The table lists the volume per atom and density of 9 crystals that contain sulfur, which we calculate with PBE+D3(BJ) in GPAW. We take the mean atomic mass from the formula, not from the calculations.

```
crystal	structure	volume per atom (Å³)	density (g/cm³)	mean atomic mass (u)
HfS2	CdI2 type	21.69	6.19	80.9
PtS2	CdI2 type	17.23	8.33	86.4
WS2	P6_3/mmc	17.41	7.88	82.7
SnS2	CdI2 type	22.47	4.50	60.9
ZnS	wurtzite	19.45	4.16	48.7
MgS	rock salt	17.09	2.74	28.2
DyS	CsCl type	19.43	8.31	97.3
TaS2	CdI2 type	18.49	7.34	81.7
HgS	rock salt	20.78	9.30	116.3
```

The volume per atom ranges from 17.09 Å³ for MgS to 22.47 Å³ for SnS2. The volume per atom does not follow the mean atomic mass in any clear way in this set.